The 7 crystals that contain lithium in the following table are characterised by their static permittivity, minimum optical phonon frequency and Poisson's ratio, each value being the result of a calculation with PBE in VASP.

```
crystal               static relative permittivity  min. optical phonon at Γ (cm⁻¹)  Poisson's ratio
Li6MoO6 (R-3)                                 16.7                           161.55             0.27
LiYSeO (P3m1)                                 12.3                            88.78             0.38
LiZnP (half-Heusler)                          16.2                           223.20             0.18
Li2SnTeO6 (R3)                                14.9                           181.08             0.22
LiTaO3 (Cmcm)                                  9.1                            78.95             0.36
LiNbO3 (R-3)                                  25.0                           163.24             0.32
Li2NbPO6 (R3)                                 16.7                           177.07             0.30
```

Of the crystals listed, LiZnP has the highest minimum optical phonon frequency, 223.20 cm⁻¹, and LiTaO3 the lowest, at 78.95 cm⁻¹. Comparing the Poisson's ratio with the minimum optical phonon frequency, one finds that a higher Poisson's ratio goes with a lower minimum optical phonon frequency in most of the table. Compare LiYSeO and LiTaO3. Although the Poisson's ratio of LiYSeO is higher (0.38 against 0.36), its minimum optical phonon frequency (88.78 cm⁻¹) is higher than the 78.95 cm⁻¹ of LiTaO3.

These results do not establish that each crystal can be made, since calculations of this kind cannot show that. Some of the crystals exist only on paper.